## Computed densities of states near the Fermi level for crystals of two elements

For 8 crystals of two elements, the densities of states near the Fermi level given in the table were obtained from PBE calculations performed with Elk. The geometries were taken from earlier relaxations performed with PBEsol. The mean atomic mass given in the table follows from the composition alone and does not depend on the calculations.

```
crystal	structure	mean atomic mass (u)	DOS within 0.2 eV of the Fermi level (states/eV per atom)
NbP	WC type	61.9	0.26
Ti2Ru	antifluorite	65.6	1.49
In2O	Pn-3m	81.9	0.51
TiMo5	P2/m	87.9	0.61
HfC	rock salt	95.3	0.14
ScIn3	Cu3Au type	97.4	0.49
In3Au	Fm-3m	135.4	0.40
HgTe	rock salt	164.1	0.57
```

Within this table, the density of states near the Fermi level and the mean atomic mass show no clear relation to each other. The highest density of states near the Fermi level in the table is found for Ti2Ru, at 1.49 states/eV per atom, and the lowest for HfC, at 0.14 states/eV per atom.